Overview of Debye temperature, shear modulus and volume per atom in crystals that contain sulfur

For this table we calculated the Debye temperature, shear modulus and volume per atom of 13 crystals that contain sulfur, using MACE-MPA-0 as implemented in MACE 0.3.16.

```
crystal     structure  elastic Debye temperature (K)  shear modulus (GPa)  volume per atom (Å³)
SmTiSO2        P4/mmm                          403.9                   52                 14.84
Zn3TeSeS         Imm2                          245.0                   22                 24.44
Mg4TeS3            Pm                          285.5                   16                 25.83
NaLiAl2S4      C222_1                          293.6                   12                 22.33
PdPtS2           P2/m                          227.1                   26                 19.19
AuS         rock salt                          197.5                   25                 18.31
HfMoS3         P2_1/m                          346.9                   52                 18.12
ZnAg2SnS4       I-42m                          221.7                   17                 23.63
ZrSnS4           Imma                          277.5                   23                 24.26
Zn4SeS3         P-43m                          316.7                   30                 21.05
Zn6TeSe3S2       P3m1                          260.2                   24                 23.48
Cd3TeSeS         P3m1                          172.8                   14                 30.96
Zn3CdHg2S6         Cm                          234.9                   22                 23.37
```

As a rule of thumb for this set, the higher the shear modulus, the smaller the volume per atom, with some exceptions. An example that goes the other way: the shear modulus of Zn3TeSeS (22 GPa) is higher than that of NaLiAl2S4 (12 GPa), and still Zn3TeSeS has a larger volume per atom, 24.44 Å³ compared with 22.33 Å³. Keep in mind that these results say nothing about whether each crystal can be made. Some are known only from calculations.